# Crystals of space group C2/c and their calculated refractive index and band gap

We list 12 crystals of space group C2/c in the table below. Each row shows the refractive index and band gap of one crystal. These values were computed with r2SCAN in the unnamed code.

```
crystal	long-wavelength refractive index	band gap (eV)
NaNbO3	1.9	4.2
LiNbO3	2.0	4.1
YNbO4	2.1	4.2
VAg3O4	2.4	1.2
KSbS2	2.3	1.8
NaLiNb2O6	1.9	4.2
CaCdSi2O6	1.7	4.3
CaZnSi2O6	1.7	5.0
BiO2	2.5	1.6
CaMgSi2O6	1.7	6.0
ThTi2O6	2.3	3.7
Ta2O5	2.3	3.7
```

No crystal in the table has a band gap above that of CaMgSi2O6, which is 6.0 eV. None has a band gap below that of VAg3O4, which is 1.2 eV. In most cases, the crystal with the larger band gap has the lower refractive index. YNbO4 and LiNbO3 go against this tendency. The band gap of YNbO4 is larger, at 4.2 eV against 4.1 eV. Yet its refractive index is higher, at 2.1 against 2.0. Consider the 3 crystals that contain calcium. Their band gap has a mean of 5.1 eV. The other crystals have a mean band gap of 3.2 eV.